# Crystals of four elements: elastic constant C12, mean nearest-neighbour distance and elastic constant C44

This table summarises the elastic constant C12, mean nearest-neighbour distance and elastic constant C44 of 19 crystals of four elements. The values are not measured but were calculated with PBEsol in the unnamed code.

```
crystal             C12 (GPa)  mean nearest-neighbour distance (Å)  C44 (GPa)
CdAg2SnTe4 (I-42m)      39.28                                2.752         19
Ba8Bi4H2O (I4/mmm)      19.43                                2.932         16
SrCaCu2P2 (P-3m1)       42.83                                2.573         46
TiAlNiCu (F-43m)       143.25                                2.549        109
TiFePb2O6 (P4/mmm)     117.19                                2.065        101
AlGa2Sb2As (P3m1)       35.33                                2.554         30
BaSrHf2O6 (Fm-3m)       78.79                                2.237         87
La2MgSiO6 (R-3)        155.32                                1.954         88
Nb4WC2N3 (P-6m2)       245.51                                2.206        216
Ba2TaAlO6 (Fm-3m)      126.08                                2.138        131
Ga4BSb2As3 (R3m)        43.05                                2.406         38
ZnAlSeN (R3m)           65.88                                2.080         36
RbPb2AsBr2 (P-6m2)      23.31                                3.160         19
Ba8As4H2O (I4/mmm)      23.36                                2.800         14
Ba2TaInO6 (P4/mmm)      93.46                                2.174         74
BeCu2GeTe4 (I-4)        46.90                                2.483         38
KLaHfO4 (P4/nmm)        33.01                                2.159         38
Nb4AlSiN2 (P-6m2)      148.02                                2.318        152
CuGeAsS (R3m)           61.17                                2.283         30
```

The mean nearest-neighbour distance is largest for RbPb2AsBr2, at 3.160 Å, and smallest for La2MgSiO6, at 1.954 Å. The table shows a broad inverse tendency: where the elastic constant C12 is higher, the mean nearest-neighbour distance is usually smaller. One departure concerns TiAlNiCu and KLaHfO4. With an elastic constant C12 of 143.25 GPa, TiAlNiCu exceeds KLaHfO4 (33.01 GPa), while its mean nearest-neighbour distance, at 2.549 Å, is larger than that of KLaHfO4, at 2.159 Å.